Calculated here with r2SCAN in the unnamed plane-wave code: lattice parameter a, minimum direct gap and minimum optical phonon frequency of 9 crystals of space group Imm2 that contain antimony, one row per crystal.

```
crystal     a (Å)  minimum direct gap (eV)  min. optical phonon at Γ (cm⁻¹)
AlGaInSb3   4.442                     0.58                            46.85
Al2GaSb3    4.360                     1.38                            64.67
Al2Ga3Sb5   4.354                     0.96                            51.43
Al3Sb2As    4.252                     1.45                            71.93
Ga3Sb2As    4.234                     0.34                            60.41
Al3Sb2P     4.203                     1.19                            71.58
AlGa2SbAs2  4.128                     0.87                            66.88
Al5SbAs4    4.086                     1.24                            67.87
AlGa2SbP2   4.022                     1.08                            74.70
```

At the top of the range sits AlGa2SbP2, with a minimum optical phonon frequency of 74.70 cm⁻¹. AlGaInSb3 is at the bottom with 46.85 cm⁻¹. As a rule, though with exceptions, the minimum optical phonon frequency is lower in crystals whose lattice parameter a is larger. An exception is Al3Sb2As against AlGa2SbAs2. Its lattice parameter a is larger (4.252 Å against 4.128 Å), yet its minimum optical phonon frequency is higher (71.93 cm⁻¹ against 66.88 cm⁻¹). Among the 6 crystals that contain gallium, the mean minimum optical phonon frequency comes to 60.82 cm⁻¹, while the others have a mean of 70.46 cm⁻¹. A pair worth recording: Al2GaSb3 and Al2Ga3Sb5, nearly matched in lattice parameter a (4.360 Å, 4.354 Å) but clearly apart in minimum optical phonon frequency (64.67 cm⁻¹, 51.43 cm⁻¹).